Calculated formation energy, mean nearest-neighbour distance and elastic constant C33 for crystals that contain tantalum

The table lists formation energy, mean nearest-neighbour distance and elastic constant C33 for 15 crystals that contain tantalum. All values were calculated with SevenNet-l3i5 in SevenNet 0.13.0.

| crystal | structure | formation energy (eV/atom) | mean nearest-neighbour distance (Å) | C33 (GPa) |
|---|---|---|---|---|
| TaGa2Ni | I4/mmm | −0.07 | 2.721 | 177 |
| TaNb2CN2 | I4mm | −0.83 | 2.176 | 422 |
| Ta4Ru2C3N3 | P-62m | −0.41 | 2.108 | 496 |
| TiTaNbN3 | I4mm | −1.22 | 2.143 | 461 |
| TiTaMo6 | P4/mmm | −0.14 | 2.752 | 299 |
| BaSrTa2O6 | P4/mmm | −2.87 | 2.211 | 346 |
| Ti2Ta4C3N3 | P-62m | −0.79 | 2.227 | 663 |
| TaMoAsC | P3m1 | −0.18 | 2.306 | 335 |
| Na2TaNbO6 | P4/m | −2.53 | 2.108 | 440 |
| ErTaO4 | I-4m2 | −3.23 | 2.024 | 206 |
| Ta4VC5 | R-3m | −0.59 | 2.204 | 465 |
| ScTaFeRu | P4mm | −0.39 | 2.671 | 135 |
| Ta2MoN3 | P-6m2 | −0.85 | 2.196 | 764 |
| LaCeTa2S2 | P4mm | −0.75 | 2.776 | 94 |
| HfTaC2 | P4/mmm | −0.84 | 2.273 | 602 |

TaGa2Ni has the highest formation energy in the table, at −0.07 eV/atom. ErTaO4 has the lowest formation energy, at −3.23 eV/atom. There is a tendency here. Crystals with a larger mean nearest-neighbour distance mostly show a higher formation energy too. Take BaSrTa2O6 and Ta4Ru2C3N3. BaSrTa2O6 has the larger mean nearest-neighbour distance, 2.211 Å against 2.108 Å. But its formation energy is lower, −2.87 eV/atom against −0.41 eV/atom. LaCeTa2S2 and TaMoAsC also break the pattern. LaCeTa2S2 has the larger mean nearest-neighbour distance, 2.776 Å against 2.306 Å. Yet its formation energy is lower: −0.75 eV/atom against −0.18 eV/atom. Of the crystals listed, 3 contain oxygen. On average their formation energy is −2.88 eV/atom, against −0.59 eV/atom for the rest. A similar mean nearest-neighbour distance does not mean a similar formation energy. BaSrTa2O6 and Ti2Ta4C3N3 show this: 2.211 Å and 2.227 Å, but −2.87 eV/atom and −0.79 eV/atom.